Shear modulus, density and Debye temperature for crystals of three elements

For 16 crystals of three elements, the table gives the shear modulus, density and Debye temperature, as calculated with SevenNet-0 in SevenNet.

```
crystal	shear modulus (GPa)	density (g/cm³)	elastic Debye temperature (K)
ErHgSn (half-Heusler)	4.7	9.915	78
Sc2Ge2Te5 (Cm)	18.3	5.418	197
Cu2AgPt (C2/m)	37.0	12.280	239
Ti3Pb2S2 (R-3m)	28.4	7.210	242
HfRhSi (P-62m)	43.3	10.776	268
CoCu5S8 (R-3m)	20.7	4.584	282
MoAsP (Cm)	39.3	7.022	316
Zn4S3O (P-43m)	29.3	4.309	331
Si7Ge4Sn (Cm)	31.4	3.716	342
ThZr2O6 (P-31m)	57.9	6.442	409
Ba3Zr2O7 (I4/mmm)	63.0	5.867	425
NbMoSi4 (P4/mmm)	57.7	5.823	435
HfTiN2 (P-6m2)	120.1	9.856	527
ScInN2 (P4/mmm)	91.7	6.338	547
SiCO4 (P2_1)	42.8	2.598	598
SrGeO3 (cubic perovskite)	108.6	6.017	620
```

The highest Debye temperature belongs to SrGeO3, at 620 K. The lowest belongs to ErHgSn, at 78 K. The Debye temperature tends to be higher where the shear modulus is higher. An exception: the shear modulus of HfRhSi is higher than that of Si7Ge4Sn (43.3 GPa against 31.4 GPa), but its Debye temperature is lower (268 K against 342 K). HfRhSi and SiCO4: shear modulus 43.3 GPa and 42.8 GPa, Debye temperature 268 K and 598 K. Almost equal in the one, clearly apart in the other. Average Debye temperature of the 5 crystals that contain oxygen: 477 K. Of the others: 316 K.